## Gap between filled and empty levels, distance to the site's neighbours and change in volume per atom across nitrogen-doped crystals

Below are gap between filled and empty levels, distance to the site's neighbours and change in volume per atom of 8 nitrogen-doped crystals. All values come from HSE06 calculations in the unnamed code.

| crystal | crystal structure | defect | gap between filled and empty levels (eV) | mean distance to neighbours (Å) | change in volume (%) |
|---|---|---|---|---|---|
| CdGeP2 | I-42d | N-doped, cell of 32 atoms | 1.3 | 2.15 | -3.2 |
| Ge | P6_3/mmc | N-doped, cell of 48 atoms | 0.0 | 2.11 | -2.3 |
| Mg2VO3 | Immm | N-doped, cell of 36 atoms | 0.0 | 2.08 | 0.0 |
| MgVO3 | Cmcm | N-doped, cell of 40 atoms | 3.2 | 1.57 | 0.1 |
| SrRuTeO6 | P312 | N-doped, cell of 27 atoms | 1.7 | 1.91 | 0.5 |
| Ba2LaRuO6 | P-1 | N-doped, cell of 40 atoms | 1.8 | 1.64 | 0.5 |
| Ba3SnO | Pm-3m | N-doped, cell of 40 atoms | 0.0 | 2.69 | 0.6 |
| KNbO3 | Amm2 | N-doped, cell of 40 atoms | 1.9 | 2.05 | 0.7 |

A larger distance to the site's neighbours generally goes with a smaller gap between filled and empty levels in this set. Against this tendency, N-doped CdGeP2 has a larger distance to the site's neighbours than N-doped Mg2VO3 (2.15 Å against 2.08 Å) and still a larger gap between filled and empty levels (1.3 eV against 0.0 eV). The distance to the site's neighbours of N-doped Mg2VO3 (2.08 Å) is close to that of N-doped KNbO3 (2.05 Å), yet their gap between filled and empty levels differs clearly, 0.0 eV against 1.9 eV.